# Crystals of three elements: Debye temperature, density and Poisson's ratio

Calculations with PET-OMAD-S in UPET 0.3.1 give the Debye temperature, density and Poisson's ratio for the 6 crystals of three elements in the table below. Unlike the other columns, the mean atomic mass needs no calculation of this kind, since the formula alone fixes it.

```
crystal                mean atomic mass (u)  elastic Debye temperature (K)  density (g/cm³)  Poisson's ratio
Y3Mg2Al (P-3m1)                        57.1                         292.12              3.8            0.272
TiNiSi (half-Heusler)                  44.9                         582.73              5.3            0.242
TiNbC2 (P2/m)                          41.2                         732.77              6.5            0.247
Pb4Te3S (Pm-3m)                       155.5                         170.06              8.1            0.294
Cu5AuSn2 (Amm2)                        94.0                         237.23             10.6            0.370
Zr2Hf5N7 (C2/m)                        83.8                         515.63             12.1            0.258
```

Of all the crystals in the table, Cu5AuSn2 has the highest Poisson's ratio, 0.370, and TiNiSi the lowest, 0.242. As a rule of thumb, a higher Poisson's ratio goes with a lower Debye temperature in this table, with some exceptions. One exception: TiNbC2 has a higher Poisson's ratio than TiNiSi (0.247 against 0.242), while its Debye temperature is higher (732.77 K against 582.73 K).